### Density of states near the Fermi level and work function of films that contain copper

The calculations cover 9 films that contain copper. They were run with PBEsol+D3(BJ) in GPAW. The table collects the resulting density of states near the Fermi level and work function. The atomic positions and cells had already been relaxed with PBE.

```
crystal        crystal structure                     film  DOS within 0.2 eV of the Fermi level (states/eV per atom)  work function (eV)
CuAgS2(010)               P2_1/c                    9.3 Å                                                       0.66               5.540
CuO(101)                P4_2/mmc                    7.7 Å                                                       0.71               5.105
AlCu3(100)                  Pmmn                    6.4 Å                                                       0.42               4.869
Cu2As(001)                P4/nmm                   17.8 Å                                                       0.41               4.825
ZnCu(110)              CsCl type                   10.5 Å                                                       0.35               4.733
CuAu(11-20)              WC type                    5.7 Å                                                       0.29               4.701
Cu2AgSn(100)                Ama2                    8.9 Å                                                       0.28               4.560
Li2Zn3Cu(111)                  –  11 Å, Cu at the surface                                                       0.38               4.390
Al3Cu2(0001)               P-3m1                   10.1 Å                                                       0.41               4.299
```

The work function and the density of states near the Fermi level tend to go together. A larger work function mostly comes with a higher density of states near the Fermi level. CuAu(11-20) and Al3Cu2(0001) do not fit the tendency. CuAu(11-20) has a larger work function (4.701 eV, against 4.299 eV for Al3Cu2(0001)). Its density of states near the Fermi level is lower all the same (0.29 states/eV per atom, against 0.41 states/eV per atom).